**Calculated lattice parameter a and lattice parameter b for crystals of space group Immm that contain nitrogen**

Listed below are 8 crystals of space group Immm that contain nitrogen with their lattice parameter a and lattice parameter b, all calculated in SevenNet with SevenNet-l3i5+D3(BJ).

```
crystal     a (Å)   b (Å)
Al2GaN3    2.9105  4.0707
AlGa2N3    2.9575  4.1566
YAl4N5     2.9233  4.4043
Sc2AlN3    3.0550  4.4117
YSc2Al2N5  3.0993  4.5279
AlIn2N3    3.1395  4.5303
YSc4N5     3.2195  4.5786
Y2AlN3     3.2381  4.7843
```

Of the crystals listed, Y2AlN3 has the largest lattice parameter a, at 3.2381 Å, and Al2GaN3 the smallest, at 2.9105 Å. As a rule, the lattice parameter b is larger where the lattice parameter a is larger, with some exceptions. One exception is AlGa2N3. It has a larger lattice parameter a than YAl4N5, 2.9575 Å against 2.9233 Å, but a smaller lattice parameter b, 4.1566 Å against 4.4043 Å.